The table that follows gives calculated values of density and volume per atom for 17 crystals of two elements. All calculations were run in the unnamed plane-wave code with rVV10.

```json
[
  {"crystal": "InTe", "structure": "P-6m2", "density (g/cm³)": 5.427, "volume per atom (Å³)": 37.09},
  {"crystal": "SnS", "structure": "zinc blende", "density (g/cm³)": 3.610, "volume per atom (Å³)": 34.67},
  {"crystal": "SnTe", "structure": "rock salt", "density (g/cm³)": 6.055, "volume per atom (Å³)": 33.78},
  {"crystal": "InS", "structure": "P-6m2", "density (g/cm³)": 4.477, "volume per atom (Å³)": 27.24},
  {"crystal": "SnSe2", "structure": "CdI2 type", "density (g/cm³)": 5.668, "volume per atom (Å³)": 27.02},
  {"crystal": "CrTe2", "structure": "P-3m1", "density (g/cm³)": 6.377, "volume per atom (Å³)": 26.67},
  {"crystal": "CrTe2", "structure": "CdI2 type", "density (g/cm³)": 6.379, "volume per atom (Å³)": 26.66},
  {"crystal": "PbS2", "structure": "R-3m", "density (g/cm³)": 6.158, "volume per atom (Å³)": 24.39},
  {"crystal": "PtSe2", "structure": "CdI2 type", "density (g/cm³)": 8.972, "volume per atom (Å³)": 21.78},
  {"crystal": "FeCl2", "structure": "CdI2 type", "density (g/cm³)": 3.342, "volume per atom (Å³)": 20.99},
  {"crystal": "TiS5", "structure": "Cmcm", "density (g/cm³)": 2.755, "volume per atom (Å³)": 20.91},
  {"crystal": "SnO", "structure": "Pmn2_1", "density (g/cm³)": 5.677, "volume per atom (Å³)": 19.70},
  {"crystal": "NiSe2", "structure": "CdI2 type", "density (g/cm³)": 6.294, "volume per atom (Å³)": 19.05},
  {"crystal": "ZnS", "structure": "P6_222", "density (g/cm³)": 4.375, "volume per atom (Å³)": 18.49},
  {"crystal": "HfO2", "structure": "CdI2 type", "density (g/cm³)": 8.252, "volume per atom (Å³)": 14.12},
  {"crystal": "SiC", "structure": "P3m1", "density (g/cm³)": 2.852, "volume per atom (Å³)": 11.67},
  {"crystal": "SiC", "structure": "zinc blende", "density (g/cm³)": 3.139, "volume per atom (Å³)": 10.61}
]
```

No clear relation between volume per atom and density emerges from this table. Expressed as a formula, density equals the mean atomic mass in u divided by the volume per atom in Å³, multiplied by 1.6605 to give g/cm³. Within this set, PtSe2 shows the highest density and TiS5 the lowest. Taken together, the 3 crystals that contain selenium reach a mean density of 6.978 g/cm³. For the remaining crystals the mean is 4.920 g/cm³.